Calculated values of maximum shift of a host atom, defect formation energy and outward shift of the neighbours are given for 7 point defects in crystals that contain rhodium. The calculations used SevenNet-l3i5 in SevenNet.

| crystal | crystal structure | defect | max. shift of a host atom (Å) | defect formation energy (eV) | mean outward shift of neighbours (Å) |
|---|---|---|---|---|---|
| CaRh2 | cubic Laves | Rh-on-Ca antisite, cell of 24 atoms | 0.157 | 2.8 | −0.124 |
| NaRhO2 | R-3m | Rh-on-Na antisite, −3% biaxial strain in the (0001) plane, cell of 28 atoms | 0.142 | 4.4 | −0.122 |
| NdRh2Si2 | I4/mmm | Rh vacancy, cell of 24 atoms | 0.087 | 2.4 | −0.080 |
| ZnRh2O4 | spinel | O vacancy, cell of 55 atoms | 0.286 | 3.0 | −0.064 |
| PtRh | R-3m | Rh-on-Pt antisite, cell of 32 atoms | 0.017 | −0.1 | −0.006 |
| Al10Ni3Rh2 | P4/mmm | Ni-on-Al antisite (next to 6 Al and 4 Ni), cell of 30 atoms | 0.188 | 0.3 | −0.005 |
| RhPb2 | I4/mcm | Pb-on-Rh antisite, cell of 24 atoms | 0.195 | 1.4 | 0.147 |

As a tendency, a larger outward shift of the neighbours goes with a lower defect formation energy. The Pb-on-Rh antisite in RhPb2 and the Rh-on-Pt antisite in PtRh run against this: the Pb-on-Rh antisite in RhPb2 has the larger outward shift of the neighbours (0.147 Å against −0.006 Å), yet its defect formation energy is higher, 1.4 eV against −0.1 eV. Of all the entries, the Pb-on-Rh antisite in RhPb2 has the largest outward shift of the neighbours, at 0.147 Å. The smallest outward shift of the neighbours, −0.124 Å, is found for the Rh-on-Ca antisite in CaRh2. Only neutral defects are considered, with atoms exchanged with the pure elements.